## A table of effective electron mass and minimum direct gap for crystals of three elements

Below you will find 10 crystals of three elements, together with their effective electron mass and minimum direct gap. These numbers were calculated using VASP and mBJ. These calculations start from crystal structures that had been relaxed with another method, namely r2SCAN. The mean atomic mass is fixed by the formula alone, so it does not depend on the calculations.

```
crystal      structure  electron mass (mₑ)  mean atomic mass (u)  minimum direct gap (eV)
Li3PO4            Pnma                0.74                  14.5                      9.0
BaSnF6             R-3                0.95                  46.3                      7.8
SiGeO4             I-4                0.72                  27.5                      7.7
Na2GeO3         Cmc2_1                0.68                  27.8                      6.2
AlInO3             R32                0.36                  38.0                      4.7
Mg4CdS5            R3m                0.39                  37.0                      3.6
Sc2Ti2O7         Fd-3m                1.24                  27.1                      3.6
Hf3Ge3N8            Pm                0.36                  61.8                      2.4
TaIrGe    half-Heusler                0.29                 148.6                      1.8
Ag3AsSe3           R3c                0.46                  90.8                      1.6
```

In most cases, a crystal whose mean atomic mass is higher has a smaller effective electron mass. Compare BaSnF6 with Na2GeO3. Although BaSnF6 has the higher mean atomic mass of the two (46.3 u and 27.8 u), its effective electron mass of 0.95 mₑ is larger than the 0.68 mₑ of Na2GeO3.

Ag3AsSe3 and AlInO3 form another exception: Ag3AsSe3 has the higher mean atomic mass (90.8 u against 38.0 u), yet its effective electron mass of 0.46 mₑ is larger than that of AlInO3, which is 0.36 mₑ. The effective electron mass ranges from 0.29 mₑ for TaIrGe up to 1.24 mₑ for Sc2Ti2O7.